The calculations used HSE03 as implemented in the unnamed plane-wave code. They were carried out for 8 films with (11-20) faces. The table gives the resulting electron affinity and band gap. The calculations used structures relaxed earlier with PBEsol.

| crystal | crystal structure | film | electron affinity (eV) | band gap (eV) |
|---|---|---|---|---|
| ScZnGaO4(11-20) | R3m | 8.2 Å | 2.8 | 3.938 |
| AlBiO3(11-20) | R-3 | 7.6 Å | 3.1 | 3.618 |
| ScInO3(11-20) | R3c | 8.1 Å | 4.1 | 3.230 |
| ScAlGaN3(11-20) | P3m1 | 4.8 Å | 2.7 | 2.232 |
| Li2NbBiO6(11-20) | R-3 | 7.8 Å | 5.8 | 2.202 |
| ZnCdO2(11-20) | P3m1 | 6.8 Å | 4.5 | 2.074 |
| AlIn4As2P3(11-20) | R3m | 6.2 Å | 4.5 | 0.956 |
| AlGa4P5(11-20) | R3m | 5.8 Å | 5.0 | 0.840 |

- ScZnGaO4(11-20) has the largest band gap of the table, 3.938 eV. AlGa4P5(11-20) has the smallest, 0.840 eV.
- Crystals with a larger electron affinity mostly have a smaller band gap.
- AlBiO3(11-20) and ScAlGaN3(11-20) go against this tendency. AlBiO3(11-20) has the larger electron affinity, 3.1 eV against 2.7 eV. Yet its band gap is larger, 3.618 eV against 2.232 eV.
- The tendency also fails for Li2NbBiO6(11-20) relative to AlIn4As2P3(11-20). Here Li2NbBiO6(11-20) is the crystal with the larger electron affinity, 5.8 eV as opposed to 4.5 eV. Its band gap, however, is larger than that of AlIn4As2P3(11-20), with 2.202 eV as opposed to 0.956 eV.
- Split the table into the 5 crystals that contain oxygen and the others. The mean band gap is 3.012 eV in the first group. It is 1.343 eV in the second.